## Calculated minimum direct gaps for crystals with the zinc-blende structure

The table below gives the minimum direct gaps of 7 crystals with the zinc-blende structure, calculated with PBE+D3 in PySCF. Keep in mind that the structures were not relaxed with the same method: the relaxation was done with PBEsol. The mean atomic mass follows from the formula of each crystal and was not calculated.

```
crystal  mean atomic mass (u)  minimum direct gap (eV)
InP                        73                    0.642
AlSb                       74                    1.580
GaP                        50                    1.808
AlAs                       51                    2.029
ZnS                        49                    2.174
AlP                        29                    3.227
BP                         21                    3.462
```

A higher mean atomic mass usually goes with a smaller minimum direct gap in this table. This is a tendency, and it has exceptions. The tendency does not hold everywhere. Take AlSb and InP: AlSb has the higher mean atomic mass, 74 u against 73 u, but its minimum direct gap of 1.580 eV is larger than the 0.642 eV of InP. The series AlP 3.227 eV, AlAs 2.029 eV, AlSb 1.580 eV swaps one element for its heavier neighbour in the same group, and the minimum direct gap falls throughout.